The table below lists the lattice parameter a and product of resistivity and mean free path of 11 crystals of the CsCl type, all calculated with PBEsol in GPAW.

| crystal | a (Å) | resistivity × mean free path (×10⁻¹⁶ Ω m²) |
|---|---|---|
| TiMo | 3.1286 | 3.6 |
| BeCo | 2.5765 | 4.8 |
| ReW | 3.1179 | 4.9 |
| ScRu | 3.1674 | 6.2 |
| GaNi | 2.8811 | 7.1 |
| MgAg | 3.2821 | 9.1 |
| YCu | 3.4287 | 11.1 |
| LuHg | 3.5971 | 12.0 |
| BaZn | 3.9975 | 13.1 |
| SrHg | 3.9321 | 14.3 |
| ZrRu | 3.2295 | 15.9 |

The lattice parameter a is largest for BaZn, at 3.9975 Å, and smallest for BeCo, at 2.5765 Å. Compare the product of resistivity and mean free path with the lattice parameter a: where one is larger, the other is usually larger too. ZrRu and LuHg go against this. The product of resistivity and mean free path is larger for ZrRu (15.9 ×10⁻¹⁶ Ω m²) than for LuHg (12.0 ×10⁻¹⁶ Ω m²), whereas the lattice parameter a of ZrRu, 3.2295 Å, is smaller than that of LuHg, 3.5971 Å.